Listed here are the density of states near the Fermi level and work function of 13 films that contain silicon. All values were obtained from r2SCAN calculations run in VASP. All structures were relaxed with PBE before these calculations were carried out.

| crystal | crystal structure | film | DOS within 0.2 eV of the Fermi level (states/eV per atom) | work function (eV) |
|---|---|---|---|---|
| CoNi2Si6(100) | I4/mmm | 7.6 Å | 0.262 | 5.0 |
| Ni2SiGe(110) | Pmm2 | 9.1 Å | 0.272 | 4.7 |
| Ni2PtSi6(11-20) | P-3m1 | 3.9 Å | 0.335 | 4.6 |
| NiSi(001) | P2_13 | 11.3 Å | 0.335 | 4.8 |
| Co3Ni2Si10(100) | C2/m | 11.0 Å | 0.346 | 5.0 |
| Ni2Si(100) | Pnma | 10.0 Å | 0.459 | 4.7 |
| TiSi(100) | Pnma | 13.1 Å | 0.481 | 2.9 |
| NiRuSi4(101) | P4/mmm | 9.6 Å | 0.511 | 5.1 |
| ScNi2Si2(100) | I4/mmm | 3.8 Å | 0.668 | 4.6 |
| LaSi(100) | Cmcm | 6.9 Å | 0.722 | 3.5 |
| V2CoRuSi2(100) | Pmn2_1 | 7.4 Å | 0.727 | 4.7 |
| TiTaSiGe(100) | Pmmn | 5.4 Å | 0.745 | 4.2 |
| W2MoSi6(001) | Immm | 4.8 Å | 0.868 | 5.1 |

The highest density of states near the Fermi level in the table is found for W2MoSi6(001) (0.868 states/eV per atom), and the lowest density of states near the Fermi level for CoNi2Si6(100) (0.262 states/eV per atom). No consistent tendency linking work function to density of states near the Fermi level can be made out from these data. The 8 crystals that contain nickel have a mean density of states near the Fermi level of 0.399 states/eV per atom. For the remaining crystals it is 0.709 states/eV per atom.